### Computed work function and density of states near the Fermi level across films with (0001) faces

Below are 14 films with (0001) faces with their work function and density of states near the Fermi level. Each value was computed in SIESTA 5.4.2 at the LDA level. Geometry relaxation was done separately, using PBE.

```
crystal,crystal structure,film,work function (eV),DOS within 0.2 eV of the Fermi level (states/eV per atom)
Mg3Mn3Ir2(0001),–,"8 Å, Mg at the surface",3.91,1.009
Fe2O3(0001),R-3c,8.9 Å,4.13,1.111
Co3Mo(0001),P6_3/mmc,8.2 Å,5.13,1.232
WPb2(0001),P6_222,5.1 Å,3.99,1.032
Ru(0001),hcp,12.9 Å,5.13,1.026
Mn3Sn(0001),P6_3/mmc,8.6 Å,4.51,1.257
Li3Al2(0001),R-3m,14.1 Å,4.02,0.472
Co(0001),hcp,18.1 Å,5.02,0.939
Cu(0001),–,"13 Å, Cu at the surface",5.09,0.337
Ti2O3(0001),R-3c,4.7 Å,3.63,0.644
Cu2Ir(0001),–,"13 Å, Ir at the surface",6.07,0.777
Fe3Ni2(0001),R-3m,12.3 Å,3.69,1.402
Mn3Al3Ir2(0001),–,"8 Å, Al at the surface",4.72,0.955
TaSi2(0001),P6_222,11.0 Å,4.31,0.733
```

The density of states near the Fermi level spans from 0.337 states/eV per atom for Cu(0001) to 1.402 states/eV per atom for Fe3Ni2(0001). Plotted against the work function, the density of states near the Fermi level shows no clear pattern. Co(0001) and Cu(0001) have nearly the same work function, 5.02 eV and 5.09 eV. Their density of states near the Fermi level differs clearly: 0.939 states/eV per atom against 0.337 states/eV per atom.